The table lists elastic constant C44, lattice parameter c and transverse speed of sound for 6 crystals of the CdI2 type, calculated with SevenNet-0 in SevenNet.

```
crystal  C44 (GPa)  c (Å)  transverse speed of sound (km/s)
Al2Co        30.46   5.90                               2.5
CoAg2        17.36   6.98                               1.7
Ag2F         22.10   5.80                               1.5
Nb2C         39.31   4.97                               2.8
Co2Ni        58.82   6.10                               2.8
Co2Rh        52.88   6.12                               2.6
```

Where the transverse speed of sound is higher, the elastic constant C44 is mostly higher as well. Against this tendency, CoAg2 has a higher transverse speed of sound than Ag2F (1.7 km/s against 1.5 km/s) and still a lower elastic constant C44 (17.36 GPa against 22.10 GPa).